### Computed change in volume per atom and distance to the site's neighbours of some point defects in crystals that contain oxygen

Using MACE 0.3.16, the change in volume per atom and distance to the site's neighbours of 10 point defects in crystals that contain oxygen were calculated with MACE-MPA-0. The results are set out in the table below.

| crystal | crystal structure | defect | change in volume (%) | mean distance to neighbours (Å) |
|---|---|---|---|---|
| La5YO9 | P3m1 | 20% Zr | -5.3 | 2.32 |
| AgO | P4_2/mmc | 12.5% Li | -3.5 | 2.12 |
| TiIrO4 | P-42_1m | Cr-doped, cell of 24 atoms | -0.5 | 1.99 |
| Ba3Ta2CdO9 | P-3m1 | Mo-doped, cell of 30 atoms | -0.2 | 2.02 |
| HfTiPb2O6 | Amm2 | Zr-doped, cell of 40 atoms | 0.7 | 2.12 |
| Ta3NbO10 | Pm | 5% F | 0.8 | 2.12 |
| LiTaO3 | R3c | Zr-doped, cell of 40 atoms | 1.0 | 2.11 |
| WO3 | Cmcm | 12.5% Nb | 1.0 | 1.99 |
| SrHfO3 | Imma | Ba-doped, cell of 30 atoms | 1.1 | 2.79 |
| Mg3Zn2O5 | R-3m | Sb-doped, cell of 40 atoms | 4.6 | 2.28 |

Although AgO with 12.5% Li and Zr-doped LiTaO3 are almost alike in distance to the site's neighbours (2.12 Å against 2.11 Å), they are clearly apart in change in volume per atom, with -3.5 % and 1.0 %. There is no obvious connection here between distance to the site's neighbours and change in volume per atom.